# Crystals of space group R-3m that contain carbon: formation energy, density and lattice parameter a

Calculated formation energy, density and lattice parameter a are tabulated for 9 crystals of space group R-3m that contain carbon. Calculations were done with rev-vdW-DF2 in VASP.

| crystal | formation energy (eV/atom) | density (g/cm³) | a (Å) |
|---|---|---|---|
| Zr2Hf2C3N | -1.29 | 9.8 | 3.2818 |
| Zr2Ti2C3N | -1.16 | 6.0 | 3.1814 |
| NbPC | 0.45 | 5.7 | 2.7658 |
| Nb2CS2 | -1.05 | 5.5 | 3.2708 |
| CrBC | 0.30 | 5.4 | 2.6453 |
| CrAlC | 0.48 | 4.8 | 2.6002 |
| CrPC | 0.44 | 4.8 | 2.6321 |
| FePC | 0.38 | 4.5 | 2.5430 |
| SiC | 0.47 | 2.9 | 2.8500 |

A higher formation energy mostly goes with a lower density here. The trend is not followed by NbPC and CrBC. The formation energy of NbPC is higher (0.45 eV/atom, against 0.30 eV/atom for CrBC), while the density of NbPC, at 5.7 g/cm³, is higher than the 5.4 g/cm³ of CrBC. The formation energy ranges from -1.29 eV/atom for Zr2Hf2C3N to 0.48 eV/atom for CrAlC.